Using the unnamed code and r2SCAN+rVV10, we calculated the band gap and ionisation energy for 13 films with (110) faces, and the table shows the results.

```
crystal          crystal structure                    film  band gap (eV)  ionisation energy (eV)
GaP(110)               zinc blende                  11.7 Å           1.37                   5.567
HfNiGe(110)           half-Heusler                   8.2 Å           0.17                   4.226
LuVO4(110)                I4_1/amd                  10.0 Å           3.05                   7.930
BP(110)                zinc blende                   6.4 Å           0.86                   5.992
Cs2SiF6(110)                 Fm-3m                   6.3 Å           7.41                   8.170
Cs2PtBr4F2(110)                  –   8 Å, F at the surface           1.94                   6.071
TiO2(110)                     Pbcn                   3.5 Å           3.63                   7.989
Mn2As2O7(110)                 C2/m                  10.4 Å           1.49                   5.673
AlWO4(110)                    C2/m                  14.5 Å           1.08                   5.619
ScN(110)               zinc blende                  10.3 Å           1.82                   3.776
Cs3AlF6(110)                 Fm-3m                  13.0 Å           5.86                   6.847
Cs2PtBr6(110)                    –  8 Å, Br at the surface           1.85                   6.670
Ba2YNbO6(110)                Fm-3m                  12.0 Å           2.84                   5.435
```

No crystal in the table exceeds the band gap of Cs2SiF6(110), at 7.41 eV, and none falls below that of HfNiGe(110), at 0.17 eV. There is a clear tendency here for a higher ionisation energy to come with a larger band gap. Compare BP(110) with ScN(110). BP(110) has a higher ionisation energy, 5.992 eV against 3.776 eV, and still its band gap, at 0.86 eV, is smaller than that of ScN(110), at 1.82 eV. Split the table in two. The 3 crystals that contain fluorine average 5.07 eV in band gap, the others 1.82 eV.